For 14 crystals of space group R3m I calculated density, volume per atom and formation energy with PBE+D3(BJ). The runs were done in VASP, and the results are in the table. The mean atomic mass is not a calculated result. It follows directly from the formula.

| crystal | density (g/cm³) | mean atomic mass (u) | volume per atom (Å³) | formation energy (eV/atom) |
|---|---|---|---|---|
| BiSb3Te5Se | 6.91 | 129.12 | 31.05 | -0.1670 |
| In2Sb2Te5Se | 6.60 | 119.01 | 29.96 | -0.2137 |
| NbBiCl | 7.99 | 112.45 | 23.36 | -0.4611 |
| Cd5Te3Se2 | 5.68 | 110.28 | 32.22 | -0.4126 |
| GaSb3Te2Se4 | 6.31 | 100.61 | 26.46 | -0.2533 |
| GaTlSeS | 6.29 | 96.28 | 25.44 | -0.3432 |
| Bi3SbS6 | 6.25 | 94.11 | 24.99 | -0.4328 |
| ZnSnSe2 | 5.28 | 85.51 | 26.88 | -0.3983 |
| Ga2TeSe2 | 6.13 | 85.00 | 23.02 | -0.3418 |
| Mg2BiBr | 4.32 | 84.37 | 32.40 | -0.4685 |
| As2Te2O | 6.60 | 84.21 | 21.20 | -0.1096 |
| GeSbAsSe4 | 6.13 | 83.60 | 22.66 | -0.0618 |
| NiBrCl | 4.52 | 58.02 | 21.29 | -0.6459 |
| BSbAsN | 5.56 | 55.37 | 16.53 | 0.1365 |

In most cases, the crystal with the higher mean atomic mass also has the larger volume per atom. The tendency breaks for NbBiCl and Mg2BiBr. Although the mean atomic mass of NbBiCl (112.45 u) is higher than that of Mg2BiBr (84.37 u), the volume per atom of NbBiCl (23.36 Å³) is smaller than that of Mg2BiBr (32.40 Å³).